How crystals that contain barium compare in elastic constant C13, shear modulus and mean nearest-neighbour distance

The elastic constant C13, shear modulus and mean nearest-neighbour distance shown for these 14 crystals that contain barium are calculated values, obtained with PET-OMat-S in UPET 0.3.1.

| crystal | C13 (GPa) | shear modulus (GPa) | mean nearest-neighbour distance (Å) |
|---|---|---|---|
| BaHfTi2O6 (R3) | 91.5 | 53 | 2.10 |
| Ba2NbInO6 (P4/mmm) | 76.4 | 75 | 2.21 |
| Ba2Zr2Ge3O12 (R-3) | 57.7 | 43 | 2.00 |
| BaFe2AsP (I4mm) | 51.7 | 44 | 2.46 |
| BaPd2AsP (P4mm) | 43.8 | 26 | 2.67 |
| Ba2Pd4As3P (P4mm) | 42.3 | 26 | 2.71 |
| BaTi2Sb2S (P4/mmm) | 32.0 | 28 | 2.71 |
| BaSnP2O8 (P-3m1) | 30.7 | 35 | 1.70 |
| Ba2NiB6O12 (R-3) | 29.2 | 35 | 1.53 |
| Ba2CuWSe6 (I4/m) | 28.5 | 12 | 2.68 |
| BaCrSb2 (I4/mmm) | 26.4 | 19 | 3.07 |
| BaCd2As2 (P-3m1) | 25.7 | 24 | 2.90 |
| BaSc2Zr (P-6m2) | 17.3 | 11 | 3.22 |
| Cs2BaZrS4 (P-3m1) | 13.5 | 12 | 3.00 |

Across the table, mean nearest-neighbour distances run from 1.53 Å for Ba2NiB6O12 to 3.22 Å for BaSc2Zr. Crystals with a larger mean nearest-neighbour distance tend to have a lower shear modulus. Ba2NbInO6 and Ba2NiB6O12 do not fit the pattern. The mean nearest-neighbour distance of Ba2NbInO6, 2.21 Å, is larger than that of Ba2NiB6O12, 1.53 Å, but its shear modulus is higher: 75 GPa versus 35 GPa.